The table lists maximum zone-centre phonon frequency without LO shift, volume per atom and minimum optical phonon frequency for 11 crystals of three elements, calculated with PBE in VASP.

\begin{tabular}{lrrrr}
\hline
crystal & structure & max. phonon at Γ, no LO shift (cm⁻¹) & volume per atom (Å³) & min. optical phonon at Γ (cm⁻¹) \\
\hline
Ge3SnO8 & Cmmm & 772.85 & 10.45 & 133.14 \\
Li2ZrF6 & P-31m & 557.57 & 11.50 & 161.86 \\
HfSi3C4 & P3m1 & 857.55 & 11.82 & 55.96 \\
Zn2AlNi3 & P4/mmm & 322.31 & 12.14 & 119.27 \\
YAlN2 & P4/mmm & 592.76 & 12.25 & -311.94 \\
CoMoSi2 & P4/mmm & 332.83 & 12.50 & 125.86 \\
BaCaF4 & P4/mmm & 351.10 & 17.02 & 122.56 \\
Al4P3N & Amm2 & 539.69 & 17.87 & 101.13 \\
Mg2HgSe3 & P-3m1 & 288.46 & 22.25 & -43.15 \\
Si6GeSn & P-42m & 457.59 & 22.49 & 82.55 \\
K2NaCl3 & P-3m1 & 194.78 & 29.10 & 71.20 \\
\hline
\end{tabular}

The largest volume per atom belongs to K2NaCl3, at 29.10 Å³. The smallest volume per atom belongs to Ge3SnO8, at 10.45 Å³. Crystals with a larger volume per atom mostly have a lower maximum zone-centre phonon frequency without LO shift.

The trend does not hold for Al4P3N and Zn2AlNi3. Al4P3N has the larger volume per atom, 17.87 Å³ against 12.14 Å³, but its maximum zone-centre phonon frequency without LO shift is higher, 539.69 cm⁻¹ against 322.31 cm⁻¹. For Zn2AlNi3 the volume per atom is 12.14 Å³ and the maximum zone-centre phonon frequency without LO shift 322.31 cm⁻¹, for YAlN2 they are 12.25 Å³ and 592.76 cm⁻¹. Similar volume per atom, clearly different maximum zone-centre phonon frequency without LO shift.

In the table, a negative value stands for an imaginary frequency. Such a frequency shows that the structure is unstable in the given form.